### Table of change in volume per atom and density of states near the Fermi level for barium-doped crystals

The change in volume per atom and density of states near the Fermi level in this table come from r2SCAN calculations in VASP and cover 6 barium-doped crystals.

| crystal | crystal structure | defect | change in volume (%) | DOS within 0.4 eV of the Fermi level (states/eV per atom) |
|---|---|---|---|---|
| TiN | rock salt | Ba-doped, cell of 54 atoms | 3.995 | 0.40 |
| CsO2 | I4/mmm | Ba-doped, cell of 24 atoms | -4.552 | 1.35 |
| CsOs2O6 | Fd-3m | Ba-doped, cell of 36 atoms | -1.153 | 0.55 |
| Sr2TiNbO6 | I4/m | Ba-doped, cell of 30 atoms | 1.119 | 0.22 |
| SrGa2 | P6/mmm | Ba-doped, cell of 24 atoms | 1.702 | 0.38 |
| Rb | bcc | Ba-doped, cell of 32 atoms | -1.097 | 0.92 |

Change in volume per atom ranges from -4.552 % for Ba-doped CsO2 up to 3.995 % for Ba-doped TiN. On the whole, density of states near the Fermi level falls as change in volume per atom rises in this table, with some exceptions. One exception is Ba-doped TiN: its change in volume per atom is larger than that of Ba-doped Sr2TiNbO6 (3.995 % against 1.119 %), yet its density of states near the Fermi level is higher (0.40 states/eV per atom against 0.22 states/eV per atom).